### Crystals of space group P4/mmm: c-axis product of resistivity and mean free path and Young's modulus

The table lists the c-axis product of resistivity and mean free path and Young's modulus of 20 crystals of space group P4/mmm, calculated with r2SCAN in the unnamed plane-wave code. Only the formula is needed for the mean atomic mass, so it does not depend on the calculations.

```json
[
  {"crystal": "ZrTiN2", "mean atomic mass (u)": 41.8, "c-axis product of resistivity and mean free path (×10⁻¹⁶ Ω m²)": 6.4, "Young's modulus (GPa)": 423.80},
  {"crystal": "Al3Ag", "mean atomic mass (u)": 47.2, "c-axis product of resistivity and mean free path (×10⁻¹⁶ Ω m²)": 10.9, "Young's modulus (GPa)": 122.55},
  {"crystal": "TiAl2Rh", "mean atomic mass (u)": 51.2, "c-axis product of resistivity and mean free path (×10⁻¹⁶ Ω m²)": 13.8, "Young's modulus (GPa)": 189.54},
  {"crystal": "Al2NiRh", "mean atomic mass (u)": 53.9, "c-axis product of resistivity and mean free path (×10⁻¹⁶ Ω m²)": 10.4, "Young's modulus (GPa)": 234.64},
  {"crystal": "Al2CuRu", "mean atomic mass (u)": 54.6, "c-axis product of resistivity and mean free path (×10⁻¹⁶ Ω m²)": 12.8, "Young's modulus (GPa)": 246.38},
  {"crystal": "VWSi4", "mean atomic mass (u)": 57.9, "c-axis product of resistivity and mean free path (×10⁻¹⁶ Ω m²)": 30.6, "Young's modulus (GPa)": 425.72},
  {"crystal": "NiCu", "mean atomic mass (u)": 61.1, "c-axis product of resistivity and mean free path (×10⁻¹⁶ Ω m²)": 8.8, "Young's modulus (GPa)": 186.62},
  {"crystal": "TiTaCN", "mean atomic mass (u)": 63.7, "c-axis product of resistivity and mean free path (×10⁻¹⁶ Ω m²)": 7.0, "Young's modulus (GPa)": 508.50},
  {"crystal": "AlRu2Si", "mean atomic mass (u)": 64.3, "c-axis product of resistivity and mean free path (×10⁻¹⁶ Ω m²)": 10.3, "Young's modulus (GPa)": 344.20},
  {"crystal": "Ti2CuRu", "mean atomic mass (u)": 65.1, "c-axis product of resistivity and mean free path (×10⁻¹⁶ Ω m²)": 8.1, "Young's modulus (GPa)": 187.83},
  {"crystal": "WMoSi2Ge2", "mean atomic mass (u)": 80.2, "c-axis product of resistivity and mean free path (×10⁻¹⁶ Ω m²)": 47.3, "Young's modulus (GPa)": 411.97},
  {"crystal": "HfTiGe2", "mean atomic mass (u)": 92.9, "c-axis product of resistivity and mean free path (×10⁻¹⁶ Ω m²)": 34.1, "Young's modulus (GPa)": 124.76},
  {"crystal": "Nb2RuMo", "mean atomic mass (u)": 95.7, "c-axis product of resistivity and mean free path (×10⁻¹⁶ Ω m²)": 15.5, "Young's modulus (GPa)": 259.97},
  {"crystal": "AgRh3", "mean atomic mass (u)": 104.2, "c-axis product of resistivity and mean free path (×10⁻¹⁶ Ω m²)": 8.3, "Young's modulus (GPa)": 250.55},
  {"crystal": "TaNbRu2", "mean atomic mass (u)": 119.0, "c-axis product of resistivity and mean free path (×10⁻¹⁶ Ω m²)": 8.3, "Young's modulus (GPa)": 241.74},
  {"crystal": "TaNb", "mean atomic mass (u)": 136.9, "c-axis product of resistivity and mean free path (×10⁻¹⁶ Ω m²)": 5.8, "Young's modulus (GPa)": 109.88},
  {"crystal": "PtWMo2", "mean atomic mass (u)": 142.7, "c-axis product of resistivity and mean free path (×10⁻¹⁶ Ω m²)": 5.5, "Young's modulus (GPa)": 322.91},
  {"crystal": "Ta3Ru2W", "mean atomic mass (u)": 154.8, "c-axis product of resistivity and mean free path (×10⁻¹⁶ Ω m²)": 28.4, "Young's modulus (GPa)": 258.64},
  {"crystal": "TaNbW2", "mean atomic mass (u)": 160.4, "c-axis product of resistivity and mean free path (×10⁻¹⁶ Ω m²)": 6.5, "Young's modulus (GPa)": 195.32},
  {"crystal": "NbW3", "mean atomic mass (u)": 161.1, "c-axis product of resistivity and mean free path (×10⁻¹⁶ Ω m²)": 9.5, "Young's modulus (GPa)": 328.87}
]
```

- TiTaCN has the highest Young's modulus in the table, 508.50 GPa, and TaNb the lowest, 109.88 GPa.
- No clear connection between Young's modulus and c-axis product of resistivity and mean free path appears among the crystals listed.
- Grouping the crystals helps here: the 3 that contain silicon have a mean Young's modulus of 393.96 GPa, the rest a mean of 246.62 GPa.